The table below lists the density of states near the Fermi level and mean nearest-neighbour distance of 13 films that contain iridium, all calculated with PBE in VASP.

```
crystal            crystal structure                     film  DOS within 0.2 eV of the Fermi level (states/eV per atom)  mean nearest-neighbour distance (Å)
Ni2IrRuSi4(010)                    –  12 Å, Ru at the surface                                                        0.4                                2.319
PtIrSi2(010)                  P2_1/m                    7.2 Å                                                        0.4                                2.358
CoNi2IrSi4(010)                    –  12 Å, Co at the surface                                                        0.5                                2.300
Co2IrRuSi4(001)                    –   9 Å, Ru at the surface                                                        0.5                                2.339
Pd2Ir2SiGe(11-20)               P3m1                    6.2 Å                                                        0.5                                2.434
Nb2Zn3Ir3(111)                     –   9 Å, Ir at the surface                                                        0.7                                2.661
TiIrSi2(010)                  Pmc2_1                    4.7 Å                                                        0.7                                2.442
CoIrSiGe(001)                   P2_1                    9.6 Å                                                        0.8                                2.339
MgMn2Ir(100)                    Ama2                    6.7 Å                                                        1.0                                2.670
Ir2Ru(0001)                CdI2 type                   20.1 Å                                                        1.0                                2.679
Ir2Ru3(111)                        –  11 Å, Ir at the surface                                                        1.1                                2.664
Co4Ir(100)                      C2/m                    7.3 Å                                                        1.4                                2.445
Co3Ir2(001)                     Immm                    6.5 Å                                                        1.6                                2.472
```

The mean density of states near the Fermi level is 0.5 states/eV per atom for the 7 crystals that contain silicon and 1.1 states/eV per atom for all other crystals in the table. There is a rough trend that the mean nearest-neighbour distance is larger where the density of states near the Fermi level is higher. The trend breaks for Co3Ir2(001) and Ir2Ru(0001). Co3Ir2(001) has a density of states near the Fermi level of 1.6 states/eV per atom and Ir2Ru(0001) one of 1.0 states/eV per atom, yet the mean nearest-neighbour distance is 2.472 Å for Co3Ir2(001) and 2.679 Å for Ir2Ru(0001), so smaller for Co3Ir2(001).